Mean nearest-neighbour distance and band gap for crystals of space group R-3m

We start from a table of 8 crystals of space group R-3m. For each one it gives the mean nearest-neighbour distance and band gap, as calculated with PW91 in Quantum ESPRESSO 7.5.

\begin{tabular}{lrr}
\hline
crystal & mean nearest-neighbour distance (Å) & band gap (eV) \\
\hline
Pb2SeS & 3.03 & 0.44 \\
Li3In2 & 2.86 & 0.00 \\
TaW & 2.79 & 0.00 \\
GaInN2 & 2.21 & 0.39 \\
InAlN2 & 2.16 & 1.72 \\
Ru2N & 2.13 & 0.00 \\
ScAlN2 & 2.13 & 0.83 \\
InBN2 & 2.01 & 0.39 \\
\hline
\end{tabular}

If we sort the crystals by mean nearest-neighbour distance, the band gap goes up and down without a clear pattern.